Calculations with HSE06@PBE in GPAW 26.7.0 gave the ionisation energy and electron affinity for 7 sheets that contain sulfur, which are tabulated below. Prior to these calculations, the structures were relaxed with PBE.

\begin{tabular}{lrr}
\hline
crystal & ionisation energy (eV) & electron affinity (eV) \\
\hline
Zr2SnS6 & 7.23 & 5.609 \\
Zr2Hf2Te3Se3S2 & 5.34 & 4.720 \\
Pt3Se4S2 & 6.37 & 4.272 \\
Sb4Se3S3 & 5.60 & 4.102 \\
WSeS & 5.53 & 3.400 \\
Pb4S3O & 4.45 & 2.909 \\
Sn2Pb2SO3 & 5.11 & 2.333 \\
\hline
\end{tabular}

The largest electron affinity in the table was found for Zr2SnS6, at 5.609 eV, and the smallest for Sn2Pb2SO3, at 2.333 eV. Across the table, the electron affinity and the ionisation energy mostly increased together. Against this tendency, the electron affinity of Zr2Hf2Te3Se3S2 (4.720 eV) exceeded that of Sb4Se3S3 (4.102 eV), while the ionisation energy of Zr2Hf2Te3Se3S2, at 5.34 eV, was lower than that of Sb4Se3S3, at 5.60 eV.